Calculated density and mean nearest-neighbour distance of crystals that contain zinc

We calculated the density and mean nearest-neighbour distance for 8 crystals that contain zinc with SevenNet-0 in SevenNet. The results are given in the table. The column for mean atomic mass did not come from the calculations. It was worked out from the formula.

```
crystal            density (g/cm³)  mean nearest-neighbour distance (Å)  mean atomic mass (u)
MgZnCu (Imma)                5.525                               2.6719                  51.1
Zn3Sn2O5 (R3m)               5.690                               2.0569                  51.4
Mg3ZnS2O2 (Cmmm)             3.453                               2.2846                  29.3
Zn3W (Cu3Au type)           10.892                               2.7360                  95.0
Sr3ZnHF7 (Amm2)              4.065                               2.3100                  38.5
ZnSiP2 (I-42d)               3.336                               2.2973                  38.9
CaZnO2 (P3m1)                3.765                               2.0650                  34.4
HfZn3Al3 (R-3m)              5.896                               2.8254                  65.1
```

The density was highest for Zn3W and lowest for ZnSiP2, with values of 10.892 g/cm³ and 3.336 g/cm³. Crystals with a higher density mostly had a higher mean atomic mass as well, though the tendency was not strict. One exception was CaZnO2. Its density of 3.765 g/cm³ was higher than the 3.336 g/cm³ of ZnSiP2, but its mean atomic mass of 34.4 u was lower than the 38.9 u of ZnSiP2. We found ZnSiP2 to be less dense than CaZnO2 even though its atoms were heavier. Its volume per atom was 19.3 Å³, compared with 15.2 Å³ for CaZnO2. Because density is the mean atomic mass divided by this volume, the larger volume of ZnSiP2 accounted for the result.